Table of density of states near the Fermi level, surface energy and work function for films with (010) faces

Calculated values, PBEsol in the unnamed plane-wave code: density of states near the Fermi level, surface energy and work function for 12 films with (010) faces, one row per crystal.

| crystal | crystal structure | film | DOS within 0.2 eV of the Fermi level (states/eV per atom) | surface energy (J/m²) | work function (eV) |
|---|---|---|---|---|---|
| Pd5PtSi3(010) | Amm2 | 22.2 Å | 0.213 | 1.73 | 4.796 |
| Ba6NO3F2(010) | C2/m | 17.6 Å | 0.262 | 0.42 | 2.070 |
| PtTeSe(010) | Cm | 3.9 Å | 0.364 | 0.58 | 4.533 |
| ZrTiNbN3(010) | Imm2 | 6.6 Å | 0.405 | 1.52 | 2.679 |
| PdPtSi2(010) | Pmc2_1 | 18.0 Å | 0.422 | 2.24 | 4.830 |
| CrCo2Pd3O6(010) | C2/m | 12.8 Å | 0.457 | 1.55 | 4.612 |
| CoNiSi2(010) | Pmc2_1 | 11.5 Å | 0.489 | 3.33 | 4.269 |
| TaCrN2(010) | Cm | 6.2 Å | 0.567 | 1.48 | 3.672 |
| LaSi(010) | Pnma | 7.9 Å | 0.780 | 1.02 | 2.943 |
| WMo(010) | Imma | 8.9 Å | 0.796 | 3.35 | 4.805 |
| HfCoNiSi2(010) | C2/m | 5.5 Å | 0.917 | 2.65 | 4.689 |
| CoPt2Rh(010) | C2/m | 6.7 Å | 1.568 | 2.42 | 4.919 |

As a rough rule, a larger work function comes with a higher surface energy in these crystals. Pd5PtSi3(010) and CoNiSi2(010) do not fit the trend: work function 4.796 eV against 4.269 eV, yet surface energy 1.73 J/m² against 3.33 J/m², so the surface energy of Pd5PtSi3(010) is lower.